**The change in volume per atom and distance to the site's neighbours of point defects in crystals that contain indium**

Here are 15 point defects in crystals that contain indium, each with its change in volume per atom and distance to the site's neighbours. None of these numbers is measured. They come from MACE-MPA-0 calculations that I ran in MACE.

```
crystal    crystal structure                                                              defect  change in volume (%)  mean distance to neighbours (Å)
InPt3             Cu3Au type                                          Cd-doped, cell of 32 atoms                 -0.18                             2.87
In4SbAsP2                R3m                                          Mg-doped, cell of 32 atoms                 -0.71                             2.66
GaIn3SbP3                R3m                                          Cd-doped, cell of 32 atoms                  1.15                             2.66
InAs             zinc blende                                                            6.25% Ge                  0.08                             2.63
AlIn2AsP2              I-4m2                                          Si-doped, cell of 30 atoms                 -0.35                             2.57
Ga2InAs3                  R3                                          Si-doped, cell of 24 atoms                 -3.43                             2.42
Y6AlInN8                C2/m                                                             12.5% C                  2.72                             2.38
ScInN2                  P3m1  Cd-doped, −1% biaxial strain in the (0001) plane, cell of 36 atoms                  0.72                             2.27
Sc2InN3               I4/mmm                                          Zr-doped, cell of 30 atoms                  0.18                             2.27
InBiC3N6                 R3c                                          Sn-doped, cell of 44 atoms                 -2.95                             2.24
GaIn3O6                   R3                                          Pb-doped, cell of 40 atoms                  3.11                             2.24
Al2GaInN4              P-42m                                           C-doped, cell of 32 atoms                  0.54                             2.01
Ga3InO6                   R3                                          Ge-doped, cell of 40 atoms                  0.23                             1.97
Ga3InN4                 P3m1                                          Si-doped, cell of 32 atoms                 -0.99                             1.83
GaInSbN                  R3m                                          Co-doped, cell of 28 atoms                 -3.45                             1.81
```

The distances to the site's neighbours range from 1.81 Å for Co-doped GaInSbN up to 2.87 Å for Cd-doped InPt3. Here the distance to the site's neighbours and the change in volume per atom appear to go their own ways. Cd-doped ScInN2 and Sn-doped InBiC3N6 have almost the same distance to the site's neighbours, 2.27 Å and 2.24 Å, but clearly different changes in volume per atom: 0.72 % and -2.95 %.